# Calculated c-axis product of resistivity and mean free path, elastic constant C44 and c-axis Drude plasma energy of crystals that contain nitrogen

The table lists the c-axis product of resistivity and mean free path, elastic constant C44 and c-axis Drude plasma energy of 8 crystals that contain nitrogen, calculated with PBEsol in VASP.

<table>
<tr><th>crystal</th><th>structure</th><th>c-axis product of resistivity and mean free path (×10⁻¹⁶ Ω m²)</th><th>C44 (GPa)</th><th>c-axis Drude plasma energy (eV)</th></tr>
<tr><td>ZrHfN2</td><td>R-3m</td><td>8.40</td><td>210</td><td>7.44</td></tr>
<tr><td>Ta3NbN2</td><td>P3m1</td><td>9.42</td><td>125</td><td>6.47</td></tr>
<tr><td>TiWN</td><td>R3m</td><td>9.63</td><td>46</td><td>4.71</td></tr>
<tr><td>TiNb2CN2</td><td>P-6m2</td><td>12.40</td><td>120</td><td>3.76</td></tr>
<tr><td>TaW2CN2</td><td>P-6m2</td><td>12.54</td><td>229</td><td>4.74</td></tr>
<tr><td>LaZrN2</td><td>R-3m</td><td>12.72</td><td>135</td><td>5.52</td></tr>
<tr><td>Ti3N2</td><td>R-3m</td><td>18.87</td><td>61</td><td>2.82</td></tr>
<tr><td>HfTaN</td><td>P4/nmm</td><td>31.95</td><td>56</td><td>2.66</td></tr>
</table>

The elastic constant C44 ranges from 46 GPa for TiWN to 229 GPa for TaW2CN2. On the whole, the elastic constant C44 and the c-axis Drude plasma energy rise together: where the elastic constant C44 is higher, the c-axis Drude plasma energy is mostly higher too. TaW2CN2 and Ta3NbN2 go against this tendency. The elastic constant C44 of TaW2CN2 is higher (229 GPa against 125 GPa), while its c-axis Drude plasma energy is lower: 4.74 eV against 6.47 eV. Taking the 3 crystals that contain titanium as a group, their mean elastic constant C44 is 76 GPa. The remaining crystals average 151 GPa.